**Calculated ionisation energy and band gap for films that contain germanium**

The ionisation energy and band gap given here for 15 films that contain germanium were obtained by calculation, using PBE as implemented in VASP 6.6.1. The geometries were not relaxed with the method used for the values here, but with PBEsol.

| crystal | crystal structure | film | ionisation energy (eV) | band gap (eV) |
|---|---|---|---|---|
| MgGeO3(100) | C2/m | 12.4 Å | 7.88 | 3.0 |
| SiGeO4(010) | Cmmm | 15.3 Å | 7.65 | 2.3 |
| Al4GeO8(001) | C2/m | 22.7 Å | 6.62 | 2.1 |
| Ge2N2O(010) | Cmc2_1 | 5.8 Å | 6.39 | 1.5 |
| Si2Ge2Br(010) | – | 13 Å, H-capped, Br at the surface | 5.17 | 0.3 |
| SiGeSn2(11-20) | R3m | 4.3 Å, H-capped | 4.91 | 1.7 |
| GeSnTeS(11-20) | R3m | 4.2 Å | 4.79 | 1.0 |
| Si2Ge(11-20) | P3m1 | 5.8 Å, H-capped | 4.77 | 1.5 |
| Ge3Sn3Te3SeS2(010) | Cm | 12.4 Å | 4.65 | 0.7 |
| GeSnTeSe(11-20) | R3m | 4.2 Å | 4.63 | 0.8 |
| SiGe(110) | zinc blende | 9.8 Å, H-capped | 4.53 | 1.1 |
| Ge3Sn(10-10) | P-3m1 | 7.2 Å, H-capped | 4.42 | 0.6 |
| MgGeN2(11-20) | R-3m | 8.9 Å | 4.36 | 0.6 |
| SiGe3(10-10) | P6_3mc | 13.7 Å, H-capped | 4.36 | 0.6 |
| Si2Ge3Sn(010) | Imm2 | 18.2 Å, H-capped | 4.15 | 0.5 |

As a general tendency, the ionisation energy is higher where the band gap is larger. SiGe(110) and Si2Ge2Br(010) go against this tendency. The band gap of SiGe(110) (1.1 eV) is larger than that of Si2Ge2Br(010) (0.3 eV), yet its ionisation energy (4.53 eV) is lower than the ionisation energy of Si2Ge2Br(010) (5.17 eV).

Averaged over the 4 crystals that contain oxygen, the band gap is 2.2 eV. For the remaining crystals the mean is 0.9 eV. The band gap ranges from 0.3 eV for Si2Ge2Br(010) to 3.0 eV for MgGeO3(100).